## Crystals that contain vanadium: volume per atom and maximum zone-centre phonon frequency without LO shift

The table lists volume per atom and maximum zone-centre phonon frequency without LO shift for 8 crystals that contain vanadium. All values were calculated with SevenNet-0+D3(BJ) in SevenNet.

<table>
<tr><th>crystal</th><th>structure</th><th>volume per atom (Å³)</th><th>max. phonon at Γ, no LO shift (cm⁻¹)</th></tr>
<tr><td>NaVS3</td><td>R3c</td><td>19.55</td><td>448.62</td></tr>
<tr><td>Zr2TiVS8</td><td>P-3m1</td><td>19.39</td><td>349.67</td></tr>
<tr><td>VClO</td><td>Pmmn</td><td>16.42</td><td>483.26</td></tr>
<tr><td>LuVO4</td><td>I4_1/amd</td><td>12.84</td><td>887.66</td></tr>
<tr><td>HfTi2VO8</td><td>Cm</td><td>12.62</td><td>798.48</td></tr>
<tr><td>Li2V4O11</td><td>C2/m</td><td>11.32</td><td>1023.29</td></tr>
<tr><td>V4Cu2O11</td><td>C2/m</td><td>11.16</td><td>952.02</td></tr>
<tr><td>VCr2AlO6</td><td>R3</td><td>9.93</td><td>630.92</td></tr>
</table>

Li2V4O11 has the highest maximum zone-centre phonon frequency without LO shift in the table, at 1023.29 cm⁻¹. Zr2TiVS8 has the lowest, at 349.67 cm⁻¹. A higher maximum zone-centre phonon frequency without LO shift mostly goes with a smaller volume per atom here. Compare LuVO4 (maximum zone-centre phonon frequency without LO shift 887.66 cm⁻¹, volume per atom 12.84 Å³) with VCr2AlO6 (maximum zone-centre phonon frequency without LO shift 630.92 cm⁻¹, volume per atom 9.93 Å³). LuVO4 has the higher maximum zone-centre phonon frequency without LO shift, yet the larger volume per atom.